This table collects calculated mean nearest-neighbour distance and density for 21 crystals that contain hydrogen, obtained with PET-OMat-S+D3(BJ) in UPET. The mean atomic mass is given by the composition and needs no calculation.

```
crystal        structure  mean nearest-neighbour distance (Å)  density (g/cm³)  mean atomic mass (u)
CsRb3H4            Pm-3m                                 3.03            2.945                    49
Sr2CaGa3Si3H3         R3                                 2.09            4.031                    43
ScHS2             Cmc2_1                                 1.95            2.401                    28
KNaH2Se2              Pm                                 1.93            2.841                    37
Ga3P3H2              R3m                                 1.89            3.644                    38
AlH3                Pnnm                                 1.70            1.340                     8
ScHO2             Cmc2_1                                 1.54            3.080                    19
MnH4SCl2O             C2                                 1.51            2.235                    20
KH2N            P4_2/ncm                                 1.48            1.840                    14
AgHF2               R-3m                                 1.48            4.229                    37
GaH3NF3             Aem2                                 1.47            3.237                    18
MnH4Cl2O2           C2/m                                 1.37            2.378                    18
MgCdB4H16           Cmm2                                 1.30            1.687                     9
LiHO              P4/nmm                                 1.29            1.579                     8
MgB2H8            P4_2nm                                 1.29            0.988                     5
CaH2O2             P-3m1                                 1.25            2.327                    15
Na2SnH6O6            R-3                                 1.24            3.110                    18
H4SeC7              Pbca                                 1.24            2.019                    14
H3SeC4            P2_1/c                                 1.22            2.268                    16
SrH4O3            Pmc2_1                                 1.19            3.099                    17
H6CNF                R3m                                 1.13            1.146                     6
```

The values of density span from 4.229 g/cm³ for AgHF2 down to 0.988 g/cm³ for MgB2H8. The density and the mean atomic mass tend to rise together across the table. Compared with KNaH2Se2, GaH3NF3 goes against the tendency. Its density is higher (3.237 g/cm³ against 2.841 g/cm³), but its mean atomic mass is lower (18 u against 37 u). One might expect KNaH2Se2 to be denser, because its atoms are heavier. They also take up more room, however. The volume per atom is 21.6 Å³ for KNaH2Se2 and 9.2 Å³ for GaH3NF3. With density given by mass over volume per atom, this makes KNaH2Se2 the less dense of the two. Crystals that contain gallium, 3 in number, have a mean density of 3.637 g/cm³, while the rest average 2.306 g/cm³.